# Calculated maximum shift of a host atom and outward shift of the neighbours for point defects in crystals that contain arsenic

For 11 point defects in crystals that contain arsenic the calculated maximum shift of a host atom and outward shift of the neighbours are given below. The calculations used SevenNet-0 and were run in SevenNet 0.13.0.

\begin{tabular}{lrrrr}
\hline
crystal & crystal structure & defect & max. shift of a host atom (Å) & mean outward shift of neighbours (Å) \\
\hline
Ba2As2Se5 & P2\_1 & As vacancy (site 4 of 4), cell of 35 atoms & 0.924 & 0.2 \\
GaIn2As2P & Imm2 & In-on-Ga antisite, cell of 30 atoms & 0.149 & 0.1 \\
Sr2AsH & P4/mmm & As vacancy, cell of 31 atoms & 0.143 & 0.1 \\
Al7GaAs8 & C2/m & Al vacancy (site 4 of 4), cell of 31 atoms & 0.266 & 0.1 \\
Al2GaAs3 & Cc & Al-on-Ga antisite, cell of 36 atoms & 0.016 & 0.0 \\
BaAgAs & P6\_3/mmc & Ag vacancy, cell of 23 atoms & 0.082 & 0.0 \\
GaInAsP & R3m & As-on-In antisite, cell of 28 atoms & 0.079 & -0.1 \\
Ga2SbAs & R3m & As-on-Sb antisite, cell of 28 atoms & 0.143 & -0.1 \\
Rb6AsP & P-6m2 & Rb vacancy (next to 1 As, 3 P and 7 Rb), cell of 23 atoms & 0.608 & -0.1 \\
Al2AsP & R3m & Al vacancy (next to 1 As and 3 P), +1.2\% biaxial strain in the (0001) plane, cell of 51 atoms & 0.377 & -0.2 \\
Al2Ga3As5 & R3m & Al vacancy (site 1 of 2), cell of 29 atoms & 0.299 & -0.3 \\
\hline
\end{tabular}

The maximum shift of a host atom is largest for the As vacancy in Ba2As2Se5, with 0.924 Å, and smallest for the Al-on-Ga antisite in Al2GaAs3, with 0.016 Å. Across these crystals, the maximum shift of a host atom does not follow the outward shift of the neighbours in any obvious way. Averaged over the 6 crystals that contain gallium, the maximum shift of a host atom is 0.159 Å. For the rest it is 0.427 Å.